# Computed band gaps for a set of crystals that contain gallium

The table below collects the calculated band gaps of 8 crystals that contain gallium, obtained with LDA in PySCF 2.15.1. All structures had first been relaxed with PBE. As for the mean atomic mass, it follows from the formula and involves no calculation.

| crystal | band gap (eV) | mean atomic mass (u) |
|---|---|---|
| ScGaSb2Te5Se (Pm) | 0.29 | 107.52 |
| Ga2In2SbAs3 (Amm2) | 0.00 | 89.45 |
| Ga2In2SbP3 (Amm2) | 0.00 | 72.97 |
| Ga2In2SbN3 (Amm2) | 0.00 | 66.61 |
| GaIn3N4 (Pm) | 0.00 | 58.78 |
| GaP (wurtzite) | 1.10 | 50.35 |
| GaP (zinc blende) | 1.29 | 50.35 |
| ScGaN2 (P3m1) | 1.99 | 35.67 |

- In general, a larger band gap goes with a lower mean atomic mass, though not in every case.
- For ScGaSb2Te5Se, the band gap of 0.29 eV exceeds the 0.00 eV of Ga2In2SbN3, yet its mean atomic mass is higher, 107.52 u against 66.61 u, contrary to the trend.
- Among the 4 crystals that contain indium, the mean band gap is 0.00 eV, compared with 1.17 eV for the remaining ones.